For 15 films that contain selenium, the minimum direct gap and electron affinity were calculated with LDA, using CP2K. The results are given in the table below.

\begin{tabular}{lrrrr}
\hline
crystal & crystal structure & film & minimum direct gap (eV) & electron affinity (eV) \\
\hline
ScBSe3(100) & I-4m2 & 3.6 Å & 0.40 & 4.77 \\
Cd2TeSe(11-20) & P3m1 & 8.9 Å & 1.52 & 4.15 \\
Ti3Sn3Se2S10(110) & – & 8 Å, Se at the surface & 0.52 & 5.67 \\
Ge3Se2O4(101) & – & 7 Å, Se at the surface & 0.83 & 4.67 \\
AlAgSe2(110) & I-42d & 6.3 Å & 1.36 & 4.65 \\
CdPbSeS(11-20) & R3m & 6.0 Å & 1.65 & 3.89 \\
ZnCdSe2(010) & Pmc2\_1 & 7.2 Å & 1.58 & 4.09 \\
Sc2GeTe2Se2(100) & Imm2 & 5.6 Å & 1.07 & 4.41 \\
PbSe(001) & – & 9 Å, Pb at the surface & 0.73 & 4.04 \\
Na2Se(110) & antifluorite & 4.8 Å & 2.12 & 2.58 \\
Cd3TeSe2(10-10) & – & 11 Å, Te at the surface & 0.73 & 4.50 \\
MgZnSeS(11-20) & P3m1 & 6.1 Å & 2.61 & 3.53 \\
Pb5SeS4(110) & I4/mmm & 11.8 Å & 0.89 & 3.71 \\
YAgSe2(11-20) & P3m1 & 4.1 Å & 1.84 & 3.93 \\
Ti2SeO3(101) & – & 10 Å, Se at the surface & 0.90 & 5.64 \\
\hline
\end{tabular}

- The minimum direct gap and the electron affinity mostly move in opposite directions. A crystal with a larger minimum direct gap usually has a smaller electron affinity.
- Compare AlAgSe2(110) and PbSe(001): the minimum direct gap is larger for AlAgSe2(110) (1.36 eV as opposed to 0.73 eV), yet the electron affinity of AlAgSe2(110) is larger, at 4.65 eV against 4.04 eV.
- Of the crystals in the table, MgZnSeS(11-20) has the largest minimum direct gap, at 2.61 eV, and ScBSe3(100) has the smallest, at 0.40 eV.
- Pb5SeS4(110) and Ti2SeO3(101) have nearly the same minimum direct gap (0.89 eV and 0.90 eV), yet their values of electron affinity differ clearly: 3.71 eV and 5.64 eV.